Calculated mean nearest-neighbour distance and surface energy of films with (001) faces

Listed below are the mean nearest-neighbour distance and surface energy of 10 films with (001) faces, as calculated with MACE-MPA-0 using MACE.

| crystal | crystal structure | film | mean nearest-neighbour distance (Å) | surface energy (J/m²) |
|---|---|---|---|---|
| SnAs(001) | rock salt | 8.6 Å | 2.8121 | 0.39 |
| Pt(001) | fcc | 5.9 Å | 2.7700 | 1.94 |
| Ni(001) | fcc | 8.7 Å | 2.4719 | 3.28 |
| TiVSi4(001) | P2/c | 5.8 Å | 2.4343 | 1.89 |
| InN(001) | rock salt | 9.3 Å | 2.3392 | 0.73 |
| CoRuSiGe(001) | P2_1 | 4.7 Å | 2.3124 | 1.70 |
| HfO2(001) | rutile | 6.4 Å | 1.9569 | 1.52 |
| TiO2(001) | P4_2/mnm | 7.4 Å | 1.8889 | 1.44 |
| MgSiO3(001) | C2/c | 7.4 Å | 1.7076 | 1.23 |
| SiO2(001) | P4_12_12 | 5.3 Å | 1.5812 | 1.90 |

No clear relation between the mean nearest-neighbour distance and the surface energy is apparent in this table. The mean nearest-neighbour distance is largest for SnAs(001) (2.8121 Å) and smallest for SiO2(001) (1.5812 Å).